# Crystals of space group Pm: mean nearest-neighbour distance, density and formation energy

The table gives calculated mean nearest-neighbour distance, density and formation energy for 9 crystals of space group Pm. The calculations were done in VASP at the rev-vdW-DF2 level. The mean atomic mass in the table is not a calculated result, since it follows directly from the formula.

```
crystal      mean nearest-neighbour distance (Å)  mean atomic mass (u)  density (g/cm³)  formation energy (eV/atom)
AlB5As6                                     2.11                 44.21            4.782                        0.04
W2As2IBr                                    2.62                120.72            9.070                        0.07
Sn4Te3Se5                                   2.78                104.37            5.692                       −0.20
AlB5P6                                      1.99                 22.24            2.826                       −0.31
WMo3Te4S4                                   2.52                 92.53            7.047                       −0.57
Pt4Se7S                                     2.50                113.76            9.298                       −0.39
WMoSe4                                      2.54                 99.28            8.012                       −0.62
Sn4Te7S                                     2.84                116.67            5.999                       −0.09
Hf2W2Te6SeS                                 2.67                133.44            8.490                       −0.47
```

Knowing the formation energy of a crystal in this table does not tell us much about its density. Of all the crystals in the table, W2As2IBr has the highest formation energy (0.07 eV/atom) and WMoSe4 the lowest (−0.62 eV/atom). For the 4 crystals in the table that contain selenium, the mean formation energy comes to −0.42 eV/atom. For all the others it is −0.17 eV/atom.